**Minimum optical phonon frequency and volume per atom across a set of crystals that contain sulfur**

Using SevenNet at the SevenNet-l3i5 level, we computed the minimum optical phonon frequency and volume per atom of 10 crystals that contain sulfur. The table collects these results.

```
crystal,structure,min. optical phonon at Γ (cm⁻¹),volume per atom (Å³)
Bi4S3O3,P2/m,-191,20.9
HgSO4,F-43m,-142,26.3
LaYAl2S6,R32,-123,20.3
GeSn4S5,I4/mmm,-115,24.1
Hg4SeS3,C2/m,-103,22.5
VCrS4,Cmmm,-99,17.0
ZnPb5Se2S4,C2/m,-96,27.1
ZrSiGeS6,P2,-64,33.9
Hf3TiS8,P-4m2,-62,20.2
RuPbSO3,Amm2,-31,15.4
```

No crystal in the table exceeds RuPbSO3 in minimum optical phonon frequency (−31 cm⁻¹), and none falls below Bi4S3O3 (−191 cm⁻¹). The minimum optical phonon frequency does not follow the volume per atom in any recognisable way in this set. The phonon frequencies listed here include negative numbers. These should be read as imaginary frequencies, which mean that this form of the structure is not stable.